For 8 crystals of space group Cmmm that contain chlorine, the band gap and density were calculated in VASP with PBEsol. The results are tabulated here.

```
crystal      band gap (eV)  density (g/cm³)
Li6ICl5                5.4              2.6
Cs2Ba2BrCl5            4.5              3.1
K6BrCl5                4.4              2.5
Sr2Cl2O                3.4              3.7
CsAsCl4                1.9              2.8
TlAsCl4                1.0              3.9
GaCuCl4                0.2              3.7
NiCuCl4                0.0              3.9
```

Where the density is higher, the band gap is usually smaller. Compare Li6ICl5 and K6BrCl5: density 2.6 g/cm³ against 2.5 g/cm³, band gap 5.4 eV against 4.4 eV. Despite the higher density, Li6ICl5 has the larger band gap.